## Calculated volume per atom and density of crystals of space group R3m

The table lists the volume per atom and density of 13 crystals of space group R3m, calculated with PET-OMat-S+D3(BJ) in UPET 0.3.1. Mean atomic masses follow from the composition and are not outputs of the calculations.

```
crystal	mean atomic mass (u)	volume per atom (Å³)	density (g/cm³)
Ca2TeSe	71.7	38.5	3.094
ZnS	48.7	19.5	4.156
CdZnS2	60.5	22.2	4.520
AlGaO3	28.9	10.5	4.591
CuInS2	60.6	20.8	4.838
GaInSeS	73.9	25.3	4.848
AlIn3As3P	78.4	26.3	4.954
SrTiO3	36.7	12.0	5.060
ZnSe	72.2	22.7	5.284
B2SbAs	54.6	15.7	5.754
AlInCdO4	45.5	12.5	6.063
ScBiTe2S	108.2	27.3	6.576
Bi3SbTe6	151.4	33.4	7.532
```

With 38.5 Å³, Ca2TeSe shows the largest volume per atom. AlGaO3 shows the smallest, with 10.5 Å³. Crystals with a larger volume per atom tend to have a higher mean atomic mass as well. The trend does not hold for Ca2TeSe and AlIn3As3P. Although the volume per atom of Ca2TeSe is larger (38.5 Å³ versus 26.3 Å³), its mean atomic mass, 71.7 u, is lower than that of AlIn3As3P, 78.4 u. Crystals that contain tellurium, 3 in number, average 33.1 Å³ in volume per atom, while the rest average 18.8 Å³.